The following table holds the longitudinal speed of sound and lattice parameter c of 14 crystals with the hcp structure. The values come from calculations in Quantum ESPRESSO with PBEsol.

```
crystal,longitudinal speed of sound (km/s),c (Å)
Be,13.31,3.558
Ni,6.16,4.017
Ti,6.16,4.585
Mg,6.01,5.169
Sc,5.72,5.075
Ir,5.15,4.407
Pd,4.67,4.565
Y,4.09,5.563
Ag,3.94,4.692
Au,3.35,4.802
Na,3.35,6.195
Sr,2.74,6.889
La,2.60,5.966
Rb,1.53,8.020
```

Crystals with a higher longitudinal speed of sound tend to have a smaller lattice parameter c. Mg and Pd depart from this tendency. The longitudinal speed of sound of Mg is higher (6.01 km/s against 4.67 km/s), but its lattice parameter c is larger (5.169 Å against 4.565 Å). In the table, the longitudinal speed of sound of Be (13.31 km/s) is the highest, and that of Rb (1.53 km/s) the lowest.